The table below lists the bulk modulus and Young's modulus of 17 crystals that contain rhodium, calculated with MACE-MPA-0 in MACE 0.3.16.

| crystal | structure | bulk modulus (GPa) | Young's modulus (GPa) |
|---|---|---|---|
| Mn2Rh2Pb3Sb | Pm | 66 | 59.35 |
| CaMgRh4O8 | F-43m | 149 | 76.65 |
| Ni2RhTe4 | C2/m | 81 | 82.62 |
| MgRh2O4 | spinel | 155 | 98.52 |
| TiAlNiRh | P4mm | 180 | 149.93 |
| Co4AgRh | P-6 | 153 | 156.09 |
| Al8CoCuRh2 | Cmmm | 125 | 159.28 |
| Al3CoRh | P3m1 | 141 | 184.47 |
| Al2RhMo | P4/mmm | 155 | 197.89 |
| MnRh | CsCl type | 192 | 205.26 |
| Fe2CoRh | Cmmm | 204 | 220.49 |
| Fe3Co2Rh | Pmma | 207 | 240.82 |
| Al3Rh2Ir | P-3m1 | 220 | 272.42 |
| TiRh3 | Cu3Au type | 223 | 290.58 |
| NbCo2Rh | P4/mmm | 247 | 291.95 |
| Rh5Re3 | Pmm2 | 318 | 375.75 |
| Co2RhW | P4/mmm | 279 | 401.73 |

At the top of the Young's modulus range sits Co2RhW with 401.73 GPa. At the bottom is Mn2Rh2Pb3Sb with 59.35 GPa. By and large, bulk modulus increases along with Young's modulus across these crystals. One exception: Al3CoRh has the higher Young's modulus (184.47 GPa against 98.52 GPa for MgRh2O4), yet its bulk modulus (141 GPa) is lower than that of MgRh2O4 (155 GPa). The same break in the pattern appears for Al8CoCuRh2 and CaMgRh4O8. Al8CoCuRh2's Young's modulus is higher, at 159.28 GPa against 76.65 GPa, whereas Al8CoCuRh2's bulk modulus is lower, at 125 GPa against 149 GPa.